All maximum shift of a host atom and outward shift of the neighbours values for the 10 point defects in crystals that contain oxygen below were calculated in UPET at the PET-MAD-S 1.6 level.

| crystal | crystal structure | defect | max. shift of a host atom (Å) | mean outward shift of neighbours (Å) |
|---|---|---|---|---|
| ScAlGaInO6 | R3 | Al-on-Sc antisite, cell of 40 atoms | 0.182 | -0.13 |
| InCu7O4 | C2/m | Cu vacancy (site 3 of 4), cell of 23 atoms | 0.083 | 0.04 |
| GaCuO2 | P6_3/mmc | Cu vacancy, cell of 31 atoms | 0.046 | 0.04 |
| CsOs2O6 | Fd-3m | Cs vacancy, cell of 35 atoms | 0.153 | 0.05 |
| CuO | P4_2/mmc | Cu vacancy, cell of 31 atoms | 0.189 | 0.18 |
| TiO2 | Pbcn | O vacancy, cell of 23 atoms | 0.312 | 0.20 |
| AlInCu2O4 | P2/m | In-on-Al antisite, −0.8% biaxial strain in the (001) plane, cell of 32 atoms | 0.230 | 0.20 |
| PbTiO3 | P4mm | Pb vacancy, cell of 29 atoms | 0.585 | 0.21 |
| SnO | – | Sn vacancy, sheet, cell of 35 atoms | 0.337 | 0.33 |
| HfWO5 | Pm | O vacancy (site 5 of 5), cell of 27 atoms | 0.655 | 0.43 |

There is a general tendency for the outward shift of the neighbours to be larger in crystals whose maximum shift of a host atom is larger. The Al-on-Sc antisite in ScAlGaInO6 and the Cu vacancy in InCu7O4 go against this: the Al-on-Sc antisite in ScAlGaInO6 has the larger maximum shift of a host atom of the two (0.182 Å against 0.083 Å), yet its outward shift of the neighbours is smaller (-0.13 Å against 0.04 Å). The 3 crystals that contain indium have a mean outward shift of the neighbours of 0.04 Å, while the remaining ones average 0.21 Å.